Calculated band gap and volume per atom for crystals of space group P-42m

We calculated the band gap and volume per atom of 12 crystals of space group P-42m with PBE. The runs were done in SIESTA 5.4.2. The table below collects the results. The mean atomic mass is not a computed result. It follows directly from the chemical formula. Calculations with PBE typically give slightly too large volumes. This makes the densities slightly too low.

```
crystal	mean atomic mass (u)	band gap (eV)	volume per atom (Å³)
Ga4SbAs2P	72.68	0.0	24.89
BaNaGaIn2P4	64.84	0.0	28.94
Zn3Cd3P4	65.73	0.0	21.72
Cd3Hg3P4	106.29	0.0	24.91
Cd3Cu3P4	65.18	0.0	19.74
Si5SnC2	35.39	0.0	16.27
Si5Sn2C	48.73	0.0	20.89
Y2ScGaN4	43.56	0.5	15.80
Al2GaBAs4	54.27	0.6	21.33
MgZn2SnO4	42.22	0.8	14.23
Al2GaInN4	36.82	1.9	12.26
ScGaB2N4	24.04	2.4	9.20
```

Among these crystals, the volume per atom is largest for BaNaGaIn2P4 (28.94 Å³). It is smallest for ScGaB2N4 (9.20 Å³). We observe a positive trend between the volume per atom and the mean atomic mass. Exceptions may occur.

BaNaGaIn2P4 and Ga4SbAs2P run against this trend. BaNaGaIn2P4 has the larger volume per atom (28.94 Å³ against 24.89 Å³). Yet its mean atomic mass is lower (64.84 u against 72.68 u). The trend likewise fails for Si5SnC2 and MgZn2SnO4. With 16.27 Å³ against 14.23 Å³, Si5SnC2 has the larger volume per atom. The mean atomic mass of Si5SnC2 (35.39 u) is still lower than that of MgZn2SnO4 (42.22 u). The mean volume per atom is 12.42 Å³ over the 3 crystals that contain nitrogen. It is 21.44 Å³ over the remaining crystals. Ga4SbAs2P and Cd3Hg3P4 have nearly the same volume per atom, at 24.89 Å³ and 24.91 Å³. Their mean atomic masses differ clearly, at 72.68 u and 106.29 u.